Below you'll find the density of states near the Fermi level, net spin moment per atom and degree of spin polarisation near the Fermi level of 6 crystals of three elements. Everything was calculated in SIESTA at the LDA level. The structures themselves were relaxed beforehand with PBE. The mean atomic mass is fixed by the formula alone and isn't an output of the calculations.

```
crystal           mean atomic mass (u)  DOS within 0.2 eV of the Fermi level (states/eV per atom)  net moment per atom (μB)  degree of spin polarisation (%)
VNCl (Cmmm)                         33                                                       0.50                     0.151                               52
MnNiO2 (P4/mmm)                     36                                                       0.73                     1.338                                3
FeCoNi (I4mm)                       58                                                       1.19                     1.602                               68
Mn3Ni3Sn2 (Pm)                      72                                                       0.79                     0.548                                3
MnCoNi6 (P4/mmm)                    58                                                       1.32                     1.093                               64
Fe2Co2Pt3 (I4mm)                   116                                                       0.92                     1.440                               53
```

Averaged over the 3 crystals that contain cobalt, degree of spin polarisation near the Fermi level comes to 62 %. For all the others it's 19 %. Roughly speaking, crystals with a higher density of states near the Fermi level tend to have a higher degree of spin polarisation near the Fermi level too. Mn3Ni3Sn2 and VNCl don't follow the trend. The density of states near the Fermi level of Mn3Ni3Sn2 is 0.79 states/eV per atom, that of VNCl 0.50 states/eV per atom, yet Mn3Ni3Sn2 has the lower degree of spin polarisation near the Fermi level: 3 % against 52 %.